Table of ionisation energy, mean nearest-neighbour distance and electron affinity for films with (110) faces

For this exercise we computed the ionisation energy, mean nearest-neighbour distance and electron affinity of 8 films with (110) faces with PBEsol, using VASP, and collected the results in the following table.

| crystal | crystal structure | film | ionisation energy (eV) | mean nearest-neighbour distance (Å) | electron affinity (eV) |
|---|---|---|---|---|---|
| In2Ge2O7(110) | C2/m | 15.7 Å | 7.41 | 1.827 | 5.83 |
| SiN2(110) | Pa-3 | 6.3 Å | 5.52 | 1.579 | 5.11 |
| Cd5S3O2(110) | – | 10 Å, O at the surface | 5.44 | 2.318 | 4.72 |
| Li2S(110) | antifluorite | 12.0 Å | 5.39 | 2.407 | 1.92 |
| CdTe(110) | – | 9 Å, Te at the surface | 5.28 | 2.768 | 3.85 |
| BPC2(110) | P222_1 | 14.3 Å | 5.08 | 1.656 | 4.68 |
| In5As3P2(110) | – | 11 Å, P at the surface | 5.02 | 2.582 | 4.37 |
| Mg4ZnO5(110) | C2/m | 5.6 Å | 4.80 | 1.932 | 3.37 |

There is a general tendency in the table for the electron affinity to increase as the ionisation energy increases. You can see an exception in Li2S(110) and In5As3P2(110): Li2S(110) has the higher ionisation energy of the two, 5.39 eV compared with 5.02 eV, and still its electron affinity (1.92 eV) is smaller than that of In5As3P2(110) (4.37 eV). Compare Cd5S3O2(110) and Li2S(110): their ionisation energy is almost the same (5.44 eV and 5.39 eV), but their electron affinity clearly differs, 4.72 eV against 1.92 eV.